### Crystals of space group Fm-3m: lattice parameter a, density and band gap

Calculated values of lattice parameter a, density and band gap are given below for 7 crystals of space group Fm-3m. All were obtained with r2SCAN+SOC using VASP.

| crystal | a (Å) | density (g/cm³) | band gap (eV) |
|---|---|---|---|
| KSbF6 | 9.0072 | 2.5 | 6.454 |
| NaSbF6 | 8.2643 | 3.0 | 6.109 |
| Ca2OsH6 | 7.2219 | 4.9 | 2.900 |
| Sr2OsH6 | 7.6219 | 5.6 | 2.502 |
| Li3Au | 6.2375 | 6.0 | 0.000 |
| Li3Cd | 6.6423 | 3.0 | 0.000 |
| Li3Pt | 6.0317 | 6.5 | 0.000 |

The lattice parameter a ranges from 6.0317 Å for Li3Pt to 9.0072 Å for KSbF6. Where the lattice parameter a is larger, the band gap is, as a rule, larger too. Against this trend, the band gap of Sr2OsH6 (2.502 eV) is smaller than that of Ca2OsH6 (2.900 eV), even though the lattice parameter a of Sr2OsH6 (7.6219 Å) is larger than that of Ca2OsH6 (7.2219 Å). The 3 crystals that contain lithium have a mean lattice parameter a of 6.3038 Å, the others one of 8.0288 Å.